Calculated density of states near the Fermi level, density and formation energy of crystals that contain palladium

I calculated density of states near the Fermi level, density and formation energy for 9 crystals that contain palladium with WC, using SIESTA. The results are collected in the table below. Unlike the other values, the mean atomic mass follows from the formula alone.

\begin{tabular}{lrrrrr}
\hline
crystal & structure & DOS within 0.2 eV of the Fermi level (states/eV per atom) & mean atomic mass (u) & density (g/cm³) & formation energy (eV/atom) \\
\hline
ZrNbPd2Si4 & Pm & 0.38 & 64 & 6.7 & -0.514 \\
Ni2Pd2Si3Ge & Pm & 0.30 & 61 & 7.4 & -0.460 \\
NiPdGe4 & R-3m & 0.39 & 76 & 7.5 & -0.181 \\
NiPdB & Pmn2\_1 & 0.33 & 59 & 8.8 & -0.176 \\
In4AuPd & P4/mmm & 0.35 & 127 & 9.2 & -0.278 \\
Ni2PdSn & F-43m & 0.66 & 86 & 10.3 & -0.150 \\
Ni3Pd3Sn2 & Pm & 0.53 & 92 & 10.6 & -0.266 \\
Pd3Ru & Cu3Au type & 1.53 & 105 & 12.2 & 0.202 \\
PdPt3 & Cu3Au type & 1.80 & 173 & 19.2 & -0.024 \\
\hline
\end{tabular}

In most cases I see a higher density go along with a higher formation energy. An exception is NiPdGe4: its formation energy (-0.181 eV/atom) is higher than that of In4AuPd (-0.278 eV/atom), yet its density (7.5 g/cm³) is lower than that of In4AuPd (9.2 g/cm³).

I record a further deviation for NiPdB relative to Ni3Pd3Sn2: the formation energy of NiPdB (-0.176 eV/atom) is higher than that of Ni3Pd3Sn2 (-0.266 eV/atom), whereas the density of NiPdB (8.8 g/cm³) is lower than that of Ni3Pd3Sn2 (10.6 g/cm³). Of all the crystals, Pd3Ru has the highest formation energy, at 0.202 eV/atom, and ZrNbPd2Si4 has the lowest, at -0.514 eV/atom.